Crystals that contain lithium: Poisson's ratio and band gap

The table gives calculated Poisson's ratio and band gap for 13 crystals that contain lithium. The calculations were done in the unnamed code at the PBEsol level.

```
crystal         structure  Poisson's ratio  band gap (eV)
LiPt7               Fm-3m            0.333           0.00
Li3AlGa2O6          P-31m            0.298           4.49
NaLi2C3              Imm2            0.289           3.27
Li3In2CoO6           C2/m            0.288           1.29
LiGa3As2Se2         P-4m2            0.281           0.71
Sr3LiAsO6            R-3c            0.268           3.05
Li3NbS4             P-43m            0.261           2.79
KLiTa2O6            Fm-3m            0.256           2.23
Li7NbO6                R3            0.250           3.82
Na2LiSc3N3Cl3          Cm            0.242           3.42
LiAl3          Cu3Au type            0.234           0.00
Li3Al2GaO6           C2/m            0.224           5.18
LiLaSi           P6_3/mmc            0.207           0.00
```

Comparing the Poisson's ratio with the band gap does not show a clear pattern for these crystals. For the 6 crystals in the table that contain oxygen, the mean band gap comes to 3.34 eV. For all the others it is 1.46 eV.